Calculations with PBEsol+D3(BJ) in GPAW give the band gap and electron affinity shown here. The set holds 11 single layers. Each crystal structure was first relaxed with r2SCAN+D3(BJ), then used in these calculations.

| crystal | band gap (eV) | electron affinity (eV) |
|---|---|---|
| Ge3Sb2O9 | 4.164 | 2.22 |
| SnS2 | 1.560 | 5.23 |
| SbAsO4 | 3.783 | 2.70 |
| MgZnI4 | 2.310 | 3.95 |
| CdI2 | 2.410 | 3.92 |
| BiBr3 | 2.905 | 4.25 |
| Bi2Se3 | 0.863 | 4.91 |
| PbI2 | 2.542 | 3.62 |
| Bi2Te3 | 0.915 | 4.50 |
| CdCl2 | 4.054 | 3.96 |
| AuBr | 1.982 | 3.34 |

At the top of the range is SnS2, with the largest electron affinity: 5.23 eV. At the bottom is Ge3Sb2O9, with 2.22 eV. In most cases, the electron affinity is smaller when the band gap is larger. This is a tendency, not a law.

Not every crystal fits. BiBr3 has a larger band gap than AuBr (2.905 eV against 1.982 eV), but a larger electron affinity (4.25 eV against 3.34 eV). A mean electron affinity of 4.55 eV holds for the 3 crystals that contain bismuth. The remaining crystals average 3.62 eV.